**Substitution energy and distance to the site's neighbours of point defects in crystals that contain sulfur**

Using UPET 0.3.1 and PET-OMAD-S, the substitution energy and distance to the site's neighbours were calculated for 14 point defects in crystals that contain sulfur. The results are tabulated below.

```
crystal     crystal structure                             defect  substitution energy (eV)  mean distance to neighbours (Å)
CuInS2                  P-4m2         Pb-doped, cell of 32 atoms                       1.1                             2.74
CdS               zinc blende          N-doped, cell of 32 atoms                       3.3                             2.15
Ti2CuS4                spinel         Ga-doped, cell of 28 atoms                       0.1                             2.27
TiSeS                       –  As-doped, sheet, cell of 36 atoms                       2.0                             2.51
PtS                    P4_2/m         Cu-doped, cell of 32 atoms                       0.6                             2.33
Pb3Se2S                I4/mmm          P-doped, cell of 30 atoms                       1.4                             2.88
TaSeS                       –   P-doped, sheet, cell of 36 atoms                       1.5                             2.45
AgOsS3                    R3c         Ir-doped, cell of 30 atoms                      −0.4                             2.39
Cd3HgSe2S2               Pmm2         Sb-doped, cell of 32 atoms                       1.8                             2.69
CdZnS2                   P3m1         Br-doped, cell of 36 atoms                       0.5                             2.74
Y4As2S3                 P-6m2         La-doped, cell of 27 atoms                       0.0                             2.74
Sn2TeS                   R-3m         Cu-doped, cell of 28 atoms                       0.8                             2.75
ZnS               zinc blende         Br-doped, cell of 32 atoms                       1.0                             2.61
Zn2Cd2SeS3               P3m1         Li-doped, cell of 32 atoms                      −0.3                             2.43
```

Of all entries, P-doped Pb3Se2S shows the largest distance to the site's neighbours (2.88 Å). At the other end stands N-doped CdS, with 2.15 Å. The distance to the site's neighbours and the substitution energy appear to be unrelated for the crystals considered here. With distances to the site's neighbours of 2.45 Å and 2.43 Å, P-doped TaSeS and Li-doped Zn2Cd2SeS3 are nearly alike in this respect, but their substitution energies, 1.5 eV and −0.3 eV, are clearly apart.